**Calculated mean nearest-neighbour distance, density and minimum direct gap for crystals of three elements**

Calculated data: mean nearest-neighbour distance, density and minimum direct gap of 13 crystals of three elements. Method: vdW-DF. Program: SIESTA. Mean atomic mass comes from the formula alone, not from the calculations.

| crystal | structure | mean nearest-neighbour distance (Å) | density (g/cm³) | mean atomic mass (u) | minimum direct gap (eV) |
|---|---|---|---|---|---|
| LiBS2 | R3m | 2.008 | 2.107 | 20.47 | 0.9 |
| ScBN2 | Pmma | 1.625 | 3.277 | 20.95 | 1.4 |
| NaBS2 | R3m | 2.093 | 2.128 | 24.48 | 0.5 |
| Cu2P2O7 | C2/m | 1.637 | 3.865 | 27.37 | 0.4 |
| GaCuO2 | P6_3/mmc | 1.942 | 5.743 | 41.32 | 1.3 |
| YCuO2 | P6_3/mmc | 1.988 | 4.701 | 46.11 | 2.6 |
| BaTiO3 | P4mm | 2.107 | 5.547 | 46.64 | 2.4 |
| CaHfO3 | cubic perovskite | 2.240 | 6.250 | 53.31 | 4.1 |
| YTaO4 | P2/c | 2.000 | 7.125 | 55.64 | 4.3 |
| Ba2SnO4 | I4/mmm | 2.295 | 6.066 | 65.34 | 2.2 |
| Ba2HfO4 | I4/mmm | 2.294 | 6.949 | 73.88 | 3.8 |
| ZrPb2O4 | I4/mmm | 2.214 | 8.126 | 81.37 | 2.0 |
| Rb2PdBr6 | Fm-3m | 2.826 | 4.231 | 84.09 | 0.3 |

YTaO4 has the largest minimum direct gap in the table, 4.3 eV. Rb2PdBr6 has the smallest minimum direct gap, 0.3 eV. The minimum direct gap follows the density in most cases. A higher density tends to mean a larger minimum direct gap.

Compare ZrPb2O4 with YCuO2. ZrPb2O4 has the higher density (8.126 g/cm³ against 4.701 g/cm³), but its minimum direct gap is smaller (2.0 eV against 2.6 eV). Rb2PdBr6 and LiBS2 do not follow the trend either. The density of Rb2PdBr6 (4.231 g/cm³) is higher than that of LiBS2 (2.107 g/cm³), but the minimum direct gap of Rb2PdBr6 (0.3 eV) is smaller than the minimum direct gap of LiBS2 (0.9 eV). Split the table by whether the crystals contain oxygen. The 9 that do have a mean minimum direct gap of 2.6 eV. The others average 0.8 eV.